# Calculated surface energy and ionisation energy for films with (100) faces

We use the unnamed code to calculate, with r2SCAN, the surface energy and ionisation energy of 12 films with (100) faces. The table collects the results.

```
crystal	crystal structure	film	surface energy (J/m²)	ionisation energy (eV)
Sc3GaIn2N6(100)	C2/m	9.7 Å	2.0	4.3
Lu2Si3N4O3(100)	P-42_1m	3.8 Å	1.9	5.4
ZrO2(100)	P2_1/c	15.2 Å	1.7	7.5
ScTaO4(100)	Cmmm	6.7 Å	1.6	7.3
SiO2(100)	rutile	6.4 Å	1.3	9.1
GeO2(100)	rutile	13.3 Å	1.2	8.7
Sr2TiO4(100)	I4/mmm	9.7 Å	1.2	4.1
TiO2(100)	P2_1/c	4.7 Å	1.2	8.0
Ga5Sb3As2(100)	Imm2	8.4 Å	0.6	4.9
HgSO4(100)	Pmn2_1	9.8 Å	0.4	7.9
MgZn2Te3(100)	Imm2	6.5 Å	0.4	5.6
CsRb4Ca2As3(100)	I4/mmm	10.9 Å	0.3	1.8
```

The surface energy is highest for Sc3GaIn2N6(100) and lowest for CsRb4Ca2As3(100): 2.0 J/m² against 0.3 J/m². The surface energy does not follow the ionisation energy in any clear way across these crystals. Compare TiO2(100) and HgSO4(100). Their ionisation energy nearly matches (8.0 eV, 7.9 eV), while the surface energy clearly differs (1.2 J/m², 0.4 J/m²).